Bulk modulus and Poisson's ratio of crystals that contain oxygen

Values of bulk modulus and Poisson's ratio for 14 crystals that contain oxygen are given below. They were computed with MACE 0.3.16 using MACE-MPA-0.

```
crystal     structure  bulk modulus (GPa)  Poisson's ratio
ZrHf2VO8         Pmm2                 113             0.41
Zn2AgBiO4      Pmc2_1                  70             0.40
ScTlCu2O4       P-3m1                 114             0.39
Hf2TiO6          Immm                 246             0.39
SrRuSO2        P4/mmm                  94             0.39
LiYO2        P6_3/mmc                  92             0.39
TiTaV2O8           Pm                 167             0.38
MgZnCd2O4          P1                 102             0.37
Na2HgSiO4      C222_1                  63             0.36
Sc2AlInO6       P-6m2                 164             0.33
ScAlGa2O6          P1                 142             0.32
LuGaO3            R3c                 151             0.31
Ba3Ti2SnO9         Cm                 108             0.30
MgSeO4           Cmcm                  62             0.23
```

Among the crystals listed, bulk modulus is highest for Hf2TiO6 and lowest for MgSeO4, with 246 GPa and 62 GPa respectively. Across the listed crystals, Poisson's ratio and bulk modulus vary without a clear connection. For the 3 entries that contain titanium, the mean bulk modulus is 174 GPa. It is 106 GPa for all other entries.